## Crystals of space group P4/mmm: maximum zone-centre phonon frequency without LO shift, elastic constant C13 and elastic constant C12

We calculated the maximum zone-centre phonon frequency without LO shift, elastic constant C13 and elastic constant C12 of 12 crystals of space group P4/mmm with PET-OMat-S, using UPET. The results are shown in the table below. The mean atomic mass in the table comes from the formula of each crystal, not from the calculations.

\begin{tabular}{lrrrr}
\hline
crystal & max. phonon at Γ, no LO shift (cm⁻¹) & C13 (GPa) & mean atomic mass (u) & C12 (GPa) \\
\hline
Ni2CN & 290.59 & 197 & 36 & 217 \\
ZrHfTi2N4 & 588.11 & 131 & 53 & 205 \\
KGdMo2O6 & 695.03 & 91 & 48 & 161 \\
Mn3FePt12 & 201.97 & 158 & 160 & 159 \\
Ta6PdPt & 178.18 & 172 & 173 & 158 \\
Nb5WMo4 & 246.72 & 154 & 103 & 153 \\
Ti2TaRu4W & 261.68 & 211 & 108 & 153 \\
Zn2CoAu & 215.69 & 120 & 97 & 124 \\
SrNiCO2 & 581.08 & 57 & 38 & 88 \\
Sn4Te3Se & 115.81 & 6 & 117 & 44 \\
SrAl2Ag & 250.09 & 41 & 62 & 36 \\
K4SrSe2I2 & 200.34 & 8 & 73 & 13 \\
\hline
\end{tabular}

The maximum zone-centre phonon frequency without LO shift spans a range from 115.81 cm⁻¹ for Sn4Te3Se up to 695.03 cm⁻¹ for KGdMo2O6. These are the lowest and highest values in the table. Comparing any two crystals in the table, the one with the higher mean atomic mass will usually have the lower maximum zone-centre phonon frequency without LO shift. This is a general pattern rather than a rule without exceptions. We can see an exception when we compare Ti2TaRu4W with K4SrSe2I2. Ti2TaRu4W has the higher mean atomic mass (108 u against 73 u), and yet its maximum zone-centre phonon frequency without LO shift of 261.68 cm⁻¹ is higher than the 200.34 cm⁻¹ of K4SrSe2I2.